### A table of elastic constants C12 for crystals of two elements

We calculated the elastic constants C12 for 15 crystals of two elements and collected the results in the table below. The method was optB88-vdW, and the program was CP2K. Note for beginners: the mean atomic mass was obtained from the chemical formula alone, not from the calculations.

| crystal | structure | C12 (GPa) | mean atomic mass (u) |
|---|---|---|---|
| TaAs | I4_1md | 145 | 127.94 |
| Ge3N4 | Fd-3m | 131 | 39.13 |
| NbAs | I4_1md | 130 | 83.91 |
| ScPd3 | Cu3Au type | 127 | 91.05 |
| TiC | rock salt | 122 | 29.94 |
| MoP | WC type | 116 | 63.46 |
| LiAu2 | CdI2 type | 113 | 133.63 |
| InNi | CsCl type | 104 | 86.76 |
| GaP | P6_3/mmc | 75 | 50.35 |
| AlP | rock salt | 57 | 28.98 |
| WS2 | P6_3/mmc | 57 | 82.65 |
| LaH2 | fluorite | 56 | 46.98 |
| TaAs | rock salt | 52 | 127.94 |
| Ge3Sb4 | Fd-3m | 41 | 100.70 |
| SrB6 | Pm-3m | 15 | 21.78 |

The highest elastic constant C12 in the table belonged to TaAs (I4_1md), with 145 GPa, and the lowest to SrB6, with 15 GPa. We looked for a trend between the mean atomic mass and the elastic constant C12 and did not find one in this table.